# Crystals that contain lanthanum: calculated density, density of states near the Fermi level and mean nearest-neighbour distance

For 13 crystals that contain lanthanum, the table reports the density, density of states near the Fermi level and mean nearest-neighbour distance. All entries come from LDA calculations that we run in CP2K 2026.2.

| crystal | structure | density (g/cm³) | DOS within 0.2 eV of the Fermi level (states/eV per atom) | mean nearest-neighbour distance (Å) |
|---|---|---|---|---|
| LaTiO3 | cubic perovskite | 6.678 | 0.3 | 2.10 |
| NaLaNi4Si2 | P-6m2 | 5.745 | 0.7 | 2.42 |
| LaFe2Si2 | I4/mmm | 6.567 | 0.6 | 2.42 |
| CsLaNi4As4 | C2/m | 7.266 | 0.6 | 2.48 |
| LaGa2Ni | Cmmm | 7.471 | 0.7 | 2.58 |
| La3InO | Pm-3m | 7.269 | 0.5 | 2.71 |
| LaGe | Pnma | 6.845 | 0.8 | 2.88 |
| La2P | I4/mmm | 6.519 | 1.2 | 3.06 |
| LaYTe6 | Amm2 | 6.873 | 0.3 | 3.12 |
| LaMg3 | Fm-3m | 3.457 | 0.5 | 3.21 |
| La3Pb7 | Cmmm | 10.836 | 0.5 | 3.29 |
| LaHg | CsCl type | 10.161 | 1.3 | 3.30 |
| LaMg | CsCl type | 4.540 | 1.0 | 3.38 |

With 10.836 g/cm³, La3Pb7 reaches the highest density of the set. LaMg3 marks the other end with 3.457 g/cm³. No systematic connection between density and mean nearest-neighbour distance appears in these data. LaFe2Si2 and La2P show that a similar density (6.567 g/cm³, 6.519 g/cm³) does not imply a similar mean nearest-neighbour distance (2.42 Å, 3.06 Å).